The table below lists the outward shift of the neighbours, maximum gap near the Fermi level, maximum shift of a host atom and defect formation energy of 12 point defects in crystals that contain tin, calculated with r2SCAN in the unnamed plane-wave code.

```
crystal       crystal structure                                                              defect  mean outward shift of neighbours (Å)  max. gap near the Fermi level (eV)  max. shift of a host atom (Å)  defect formation energy (eV)
ZrPtSn2Se4S4                  –  Sn-on-Se antisite (next to 1 Pt and 2 Sn), sheet, cell of 36 atoms                                -0.020                                 0.7                            0.6                          1.34
SiGe2SnO8                  C2/m                 O vacancy (next to 2 Ge and 1 Sn), cell of 35 atoms                                -0.129                                 2.9                            0.5                          4.46
Si2SnC3                      Cm                    C-on-Si antisite (site 3 of 4), cell of 24 atoms                                -0.094                                 0.7                            0.4                          5.32
MgSn2Pb2Se5                Imm2                          Sn vacancy (site 2 of 2), cell of 29 atoms                                 0.126                                 0.5                            0.3                          0.71
Si5SnC6                    P3m1                                 Si-on-Sn antisite, cell of 48 atoms                                -0.190                                 1.6                            0.2                         -3.43
SnPb3Se4                  Pm-3m                                        Sn vacancy, cell of 31 atoms                                 0.205                                 0.3                            0.2                          1.27
Si7Ge4Sn                     Cm                   Sn-on-Si antisite (site 1 of 7), cell of 24 atoms                                 0.147                                 0.4                            0.2                          0.53
SnSiO4                  P-42_1m                                        Si vacancy, cell of 23 atoms                                 0.124                                 2.4                            0.2                         14.58
Si3Ge4Sn                  P-43m                                 Sn-on-Si antisite, cell of 32 atoms                                 0.176                                 0.5                            0.2                          0.11
GeSnO4                     Cmmm                                 Ge-on-Sn antisite, cell of 24 atoms                                -0.103                                 1.5                            0.1                          0.31
SiGe4SnN8                   I-4                                 Si-on-Ge antisite, cell of 28 atoms                                -0.094                                 2.2                            0.1                         -2.42
Ca3SnSe4                   Pmmm                                 Ca-on-Sn antisite, cell of 32 atoms                                -0.032                                 1.6                            0.0                         -3.91
```

Among these crystals, the largest maximum gap near the Fermi level belongs to the O vacancy in SiGe2SnO8, at 2.9 eV, and the smallest to the Sn vacancy in SnPb3Se4, at 0.3 eV. In general, a larger maximum gap near the Fermi level goes with a smaller outward shift of the neighbours in this table, though not in every case. Compared with the Ge-on-Sn antisite in GeSnO4, the Si vacancy in SnSiO4 has the larger maximum gap near the Fermi level (2.4 eV against 1.5 eV), but its outward shift of the neighbours, 0.124 Å, is larger than the -0.103 Å of the Ge-on-Sn antisite in GeSnO4. Each defect is neutral, and its energy is given for atoms exchanged with the pure elements.